Using Quantum ESPRESSO at the PBEsol level, we obtained the Debye temperature, Young's modulus and band gap of 13 crystals that contain caesium, as listed below.

<table>
<tr><th>crystal</th><th>structure</th><th>elastic Debye temperature (K)</th><th>Young's modulus (GPa)</th><th>band gap (eV)</th></tr>
<tr><td>Cs4ClF3</td><td>Pm-3m</td><td>153.8</td><td>23.01</td><td>4.947</td></tr>
<tr><td>CsRb3Cl4</td><td>Im-3m</td><td>187.1</td><td>28.38</td><td>4.933</td></tr>
<tr><td>Cs3RbBr4</td><td>Pm-3m</td><td>117.9</td><td>15.33</td><td>4.249</td></tr>
<tr><td>Cs4IBr3</td><td>Pm-3m</td><td>106.6</td><td>13.59</td><td>4.074</td></tr>
<tr><td>Cs3NaCl4</td><td>Pm-3m</td><td>151.4</td><td>18.79</td><td>4.068</td></tr>
<tr><td>Cs4I3Br</td><td>Pm-3m</td><td>97.0</td><td>12.09</td><td>3.959</td></tr>
<tr><td>CsRbBr2O6</td><td>R3m</td><td>201.2</td><td>27.40</td><td>3.790</td></tr>
<tr><td>CsCdF3</td><td>cubic perovskite</td><td>273.4</td><td>68.19</td><td>3.153</td></tr>
<tr><td>CsRbLiInCl6</td><td>F-43m</td><td>216.1</td><td>33.37</td><td>2.867</td></tr>
<tr><td>Cs2HF</td><td>P4/mmm</td><td>161.4</td><td>23.59</td><td>2.301</td></tr>
<tr><td>CsAu3Se2</td><td>P-3m1</td><td>95.2</td><td>16.79</td><td>1.423</td></tr>
<tr><td>CsSnI3</td><td>cubic perovskite</td><td>125.8</td><td>21.58</td><td>0.155</td></tr>
<tr><td>CsRbSb2O6</td><td>Fm-3m</td><td>520.1</td><td>231.11</td><td>0.000</td></tr>
</table>

With few exceptions, the Debye temperature is higher where the Young's modulus is higher. Exceptions do occur. CsAu3Se2 has a higher Young's modulus than Cs4IBr3 (16.79 GPa against 13.59 GPa), yet its Debye temperature is lower (95.2 K against 106.6 K).